# Results for crystals of space group P-6m2: volume per atom and density of states near the Fermi level

Each of the 11 crystals of space group P-6m2 in the table was calculated with r2SCAN+D3(BJ) in the unnamed code, and the table gives the resulting volume per atom and density of states near the Fermi level.

```
crystal    volume per atom (Å³)  DOS within 0.2 eV of the Fermi level (states/eV per atom)
GaBSbN                    18.96                                                      0.051
In2CdGeO6                 12.91                                                      0.072
HfMoS4                    19.89                                                      0.190
HfWS4                     19.87                                                      0.201
ZnSnN2                    14.55                                                      0.230
CdSiN2                    12.58                                                      0.384
ZrWTe2S2                  23.85                                                      0.458
TiNbS4                    19.37                                                      0.473
PtWTe2S2                  21.99                                                      0.508
ReWS4                     18.01                                                      0.565
ReSeS                     19.14                                                      0.952
```

The volume per atom and the density of states near the Fermi level vary largely independently of one another across the table. For GaBSbN and ReSeS, the volume per atom is nearly equal (18.96 Å³ against 19.14 Å³), whereas the density of states near the Fermi level differs markedly (0.051 states/eV per atom against 0.952 states/eV per atom).